# Calculated c-axis Drude plasma energy, basal-plane product of resistivity and mean free path and density of states near the Fermi level in elemental crystals

Calculations with PBE in FLEUR MaX-R8.1 gave c-axis Drude plasma energy, basal-plane product of resistivity and mean free path and density of states near the Fermi level for 9 elemental crystals. The table collects the results. The structures used here come from an earlier relaxation with PBEsol.

```
crystal,structure,c-axis Drude plasma energy (eV),basal-plane product of resistivity and mean free path (×10⁻¹⁶ Ω m²),DOS within 0.2 eV of the Fermi level (states/eV per atom)
Ti,hcp,4.0,12.347,1.052
Hf,hcp,4.4,15.014,0.783
Sc,hcp,5.1,13.638,1.935
Y,hcp,5.2,14.131,1.942
Lu,hcp,5.5,13.561,1.625
Re,hcp,8.9,6.870,0.782
Ag,hcp,9.1,8.017,0.278
Os,hcp,9.5,6.373,0.586
In,I4/mmm,10.4,6.646,0.442
```

In most pairs of crystals, the one with the larger basal-plane product of resistivity and mean free path has the lower c-axis Drude plasma energy. One exception is Y. Its basal-plane product of resistivity and mean free path of 14.131 ×10⁻¹⁶ Ω m² exceeds the 12.347 ×10⁻¹⁶ Ω m² of Ti. Its c-axis Drude plasma energy, 5.2 eV, is nevertheless higher than the 4.0 eV of Ti. The c-axis Drude plasma energy is highest for In (10.4 eV). It is lowest for Ti (4.0 eV).